### Calculated band gap and ionisation energy of films with (0001) faces

The band gap and ionisation energy of 14 films with (0001) faces were obtained from LDA calculations run in GPAW, and the results are tabulated here. Before these calculations, all structures had been relaxed with PBE.

```
crystal,crystal structure,film,band gap (eV),ionisation energy (eV)
Cu3AgO2(0001),–,"12 Å, O at the surface",0.790,5.75
AlGaO3(0001),R-3,8.9 Å,3.432,6.89
GeO2(0001),P3_221,9.6 Å,3.349,8.58
Ge(0001),P6_3/mmc,"6.7 Å, H-capped",0.514,4.61
B6P(0001),R-3m,7.9 Å,1.177,5.70
MgGeO3(0001),R-3,9.3 Å,3.527,6.21
Sn(0001),P6_3/mmc,"3.9 Å, H-capped",0.398,5.13
SiO2(0001),P3_221,11.0 Å,3.562,8.64
Si3N4(0001),P6_3/m,4.4 Å,1.221,6.12
SnO2(0001),P3_221,10.6 Å,1.626,7.79
GaP(0001),R-3m,6.4 Å,1.460,5.16
Al2O3(0001),R-3c,10.9 Å,4.702,6.79
Cu6Ag2SeO3(0001),–,"12 Å, Se at the surface",0.897,5.26
Ga2O3(0001),R-3c,9.1 Å,2.563,7.21
```

Crystals with a larger band gap mostly had a higher ionisation energy as well. One counterexample was MgGeO3(0001), whose band gap of 3.527 eV was larger than that of SnO2(0001), at 1.626 eV. Its ionisation energy, 6.21 eV, was nevertheless lower than the 7.79 eV found for SnO2(0001). The band gap of MgGeO3(0001), 3.527 eV, was close to that of SiO2(0001), 3.562 eV. Their ionisation energies differed clearly, however: 6.21 eV against 8.64 eV. Of the crystals in the table, Al2O3(0001) had the largest band gap, at 4.702 eV, and Sn(0001) the smallest, at 0.398 eV.